**Crystals that contain gold: volume per atom, density and formation energy**

Calculations with PBE in Quantum ESPRESSO 7.5 gave the volume per atom, density and formation energy listed here for 15 crystals that contain gold. The mean atomic mass is not a calculated result but follows from the formula.

| crystal | structure | volume per atom (Å³) | mean atomic mass (u) | density (g/cm³) | formation energy (eV/atom) |
|---|---|---|---|---|---|
| Na2YAuF6 | Fm-3m | 19.6 | 44.58 | 3.780 | −2.554 |
| Al12AgAu3 | Im-3m | 16.7 | 63.91 | 6.355 | −0.082 |
| BeAu4O6 | R-3m | 15.3 | 81.17 | 8.837 | −0.340 |
| ZnFeNiAu | Pmm2 | 13.8 | 94.22 | 11.309 | 0.060 |
| CaZrAu2Se4 | I-4m2 | 24.8 | 105.14 | 7.050 | −0.781 |
| Zn3Cu5Au4 | P321 | 14.7 | 108.48 | 12.244 | −0.056 |
| KNaAu2 | P4/mmm | 26.7 | 114.01 | 7.079 | −0.246 |
| K3Au3Sb2 | R-3m | 31.4 | 118.97 | 6.295 | −0.466 |
| K2AuBi | Cmcm | 36.9 | 121.04 | 5.446 | −0.435 |
| In8AgAu | C222 | 26.0 | 122.34 | 7.814 | −0.059 |
| Ag3Au | Cu3Au type | 17.8 | 130.15 | 12.146 | −0.048 |
| CsNaAu2 | P4/mmm | 30.7 | 137.46 | 7.427 | −0.243 |
| CuAuSnBi | P2/m | 22.9 | 147.05 | 10.661 | −0.042 |
| Ta6AuSb | Pm-3 | 18.3 | 175.55 | 15.930 | −0.021 |
| TlAuBi2 | P4/mmm | 27.8 | 204.83 | 12.256 | 0.116 |

Of all entries, Ta6AuSb has the highest density (15.930 g/cm³) and Na2YAuF6 the lowest (3.780 g/cm³). A higher density is, as a rule, accompanied by a higher formation energy. The tendency does not hold for BeAu4O6 and Al12AgAu3. Although the density of BeAu4O6, 8.837 g/cm³, is higher than that of Al12AgAu3, 6.355 g/cm³, its formation energy of −0.340 eV/atom is lower than the −0.082 eV/atom of Al12AgAu3. Another case runs against the trend: CaZrAu2Se4 has a higher density than K2AuBi (7.050 g/cm³ and 5.446 g/cm³), but the formation energy of CaZrAu2Se4 is lower, with −0.781 eV/atom against −0.435 eV/atom. Of the crystals, 3 contain sodium. Their mean density is 6.095 g/cm³, compared with 9.695 g/cm³ for the remainder. PBE tends to overestimate volumes slightly, which makes the calculated densities slightly too low.